## Crystals that contain zirconium: volume per atom and maximum atomic spin moment

The table lists the volume per atom and maximum atomic spin moment of 10 crystals that contain zirconium, calculated with PBE in VASP. The mean atomic mass is not a calculated quantity. It follows directly from the chemical formula.

\begin{tabular}{lrrrr}
\hline
crystal & structure & volume per atom (Å³) & max. spin moment of an atom (μB) & mean atomic mass (u) \\
\hline
Zr2HfMoO8 & P-4m2 & 11.0 & 1.71 & 49 \\
Ba2ZrVO6 & P4/mmm & 13.7 & 0.95 & 51 \\
ZrVP & Pnma & 15.4 & 0.00 & 58 \\
ZrCrP & Pnma & 15.0 & 1.73 & 58 \\
ZrTi3Co4 & P4/mmm & 14.0 & 0.92 & 59 \\
Zr3Mn8Al & Cm & 13.9 & 1.66 & 62 \\
Zr4FeP & P4/mcc & 18.7 & 0.00 & 75 \\
Zr10V3Si & P6\_3/mmc & 20.7 & 0.00 & 78 \\
Zr9In14CoNi6 & Fm-3m & 20.0 & 1.55 & 95 \\
Zr9Mn7In12Tl2 & Fm-3m & 20.5 & 2.12 & 100 \\
\hline
\end{tabular}

No clear relation between volume per atom and maximum atomic spin moment is apparent in this set.